## Density of states near the Fermi level and maximum atomic spin moment for crystals that contain indium

This table holds calculated density of states near the Fermi level and maximum atomic spin moment of 7 crystals that contain indium. Method: PBE, program: FLEUR. Structures had been relaxed with PBEsol before these calculations.

| crystal | DOS within 0.2 eV of the Fermi level (states/eV per atom) | max. spin moment of an atom (μB) |
|---|---|---|
| MnInNiAu (F-43m) | 0.566 | 3.7 |
| InFeO3 (R-3c) | 0.595 | 2.1 |
| MnInNiIr (F-43m) | 0.618 | 3.6 |
| MnInNi2 (Heusler) | 0.664 | 3.4 |
| In2Fe3 (R-3m) | 0.833 | 2.1 |
| MnInFeCo (F-43m) | 1.265 | 2.6 |
| In2Co3Ni (Amm2) | 1.308 | 1.5 |

Density of states near the Fermi level ranges from 0.566 states/eV per atom for MnInNiAu to 1.308 states/eV per atom for In2Co3Ni. Crystals with a larger maximum atomic spin moment mostly have a lower density of states near the Fermi level. The trend fails for MnInNi2 against InFeO3. Maximum atomic spin moment: 3.4 μB and 2.1 μB. Density of states near the Fermi level: 0.664 states/eV per atom and 0.595 states/eV per atom. So MnInNi2 has the larger maximum atomic spin moment, yet its density of states near the Fermi level is higher.

Some of these crystals exist only on paper. Calculations like these do not tell whether all of them can be made.